## Crystals of space group I4/mmm: Debye temperature and elastic constant C44

The table below lists the Debye temperature and elastic constant C44 of 15 crystals of space group I4/mmm. All values were calculated with PBEsol in VASP.

| crystal | elastic Debye temperature (K) | C44 (GPa) |
|---|---|---|
| PdBi2 | 149 | 17 |
| Li3Pd | 236 | 32 |
| Ca4Bi2O | 268 | 24 |
| Ca2Sb | 291 | 26 |
| BaCu2S2 | 307 | 31 |
| SrFe2As2 | 346 | 54 |
| Zr2N2O | 389 | 18 |
| ThNi2Si2 | 406 | 86 |
| Re2Si | 434 | 161 |
| Ti2RuMo2 | 482 | 92 |
| YNi2B2C | 538 | 64 |
| Mg6HgO7 | 578 | 74 |
| Hf2NbC3 | 620 | 187 |
| Mg6CdO7 | 730 | 108 |
| Mg6ZnO7 | 837 | 134 |

Crystals with a higher elastic constant C44 tend to have a higher Debye temperature as well. The elastic constant C44 of Li3Pd is higher than that of Zr2N2O, 32 GPa compared with 18 GPa, and still its Debye temperature is lower: 236 K for Li3Pd, 389 K for Zr2N2O. The tendency is broken by Re2Si and Mg6HgO7 as well. Here the higher elastic constant C44 belongs to Re2Si, 161 GPa as opposed to 74 GPa, whereas the Debye temperature is lower for Re2Si (434 K) than for Mg6HgO7 (578 K). Of all crystals in the table, Mg6ZnO7 has the highest Debye temperature, at 837 K, and PdBi2 the lowest, at 149 K.